Electronic permittivity and Young's modulus for a set of crystals of space group P-3m1 that contain sulfur

The table below lists electronic permittivity and Young's modulus for 6 crystals of space group P-3m1 that contain sulfur. All values were calculated at the PBEsol level with Quantum ESPRESSO.

| crystal | electronic relative permittivity | Young's modulus (GPa) |
|---|---|---|
| La2SO2 | 5.361 | 138 |
| Ca3SeS2 | 5.442 | 97 |
| SrCa2S3 | 5.100 | 96 |
| BaCa2S3 | 5.288 | 85 |
| Sr3SeS2 | 5.048 | 81 |
| Ba3SeS2 | 5.189 | 63 |

Crystals with a higher Young's modulus tend to have a higher electronic permittivity as well, though not in every case. La2SO2 and Ca3SeS2 do not follow this tendency. La2SO2 has the higher Young's modulus (138 GPa against 97 GPa), but its electronic permittivity (5.361) is lower than that of Ca3SeS2 (5.442). For the series Ca3SeS2 97 GPa, Sr3SeS2 81 GPa, Ba3SeS2 63 GPa, in which only one element changes down its group, each step lowers the Young's modulus.